### Crystals of space group P3m1: bulk modulus, maximum zone-centre phonon frequency without LO shift, minimum optical phonon frequency and Young's modulus

Calculated values (PET-OMat-S, UPET) of the bulk modulus, maximum zone-centre phonon frequency without LO shift, minimum optical phonon frequency and Young's modulus are tabulated for 13 crystals of space group P3m1.

| crystal | bulk modulus (GPa) | max. phonon at Γ, no LO shift (cm⁻¹) | min. optical phonon at Γ (cm⁻¹) | Young's modulus (GPa) |
|---|---|---|---|---|
| Zn3Cd3TeS5 | 53.5 | 316.3 | 21.14 | 49.8 |
| Mg2ZnCdTe4 | 35.8 | 269.5 | 25.09 | 36.9 |
| TiNb3Co8 | 193.1 | 357.9 | 51.61 | 235.7 |
| Si4GeSn | 68.6 | 471.8 | 58.82 | 111.6 |
| SrAlCdSi2 | 45.5 | 299.7 | 63.04 | 43.6 |
| Al6NiPt3 | 145.0 | 378.3 | 68.89 | 189.8 |
| InNiCu | 94.7 | 204.1 | 73.43 | 46.2 |
| Al4Ni3Cu2Ru | 137.3 | 378.0 | 74.70 | 120.7 |
| HfTaNb4N6 | 263.8 | 559.8 | 75.01 | 250.5 |
| V4MoAs4C | 166.6 | 521.6 | 80.64 | 250.1 |
| Si3Ge | 77.1 | 482.6 | 92.20 | 135.8 |
| ZrTiWN3 | 287.7 | 573.9 | 106.20 | 280.4 |
| AlB2PN2 | 194.8 | 1040.5 | 130.44 | 177.3 |

The maximum zone-centre phonon frequency without LO shift and the minimum optical phonon frequency tend to increase together. Against the tendency, the minimum optical phonon frequency of TiNb3Co8 is lower than that of InNiCu (51.61 cm⁻¹ against 73.43 cm⁻¹), although TiNb3Co8 has the higher maximum zone-centre phonon frequency without LO shift (357.9 cm⁻¹ against 204.1 cm⁻¹). The 3 crystals that contain cadmium have a mean minimum optical phonon frequency of 36.42 cm⁻¹, the others one of 81.19 cm⁻¹.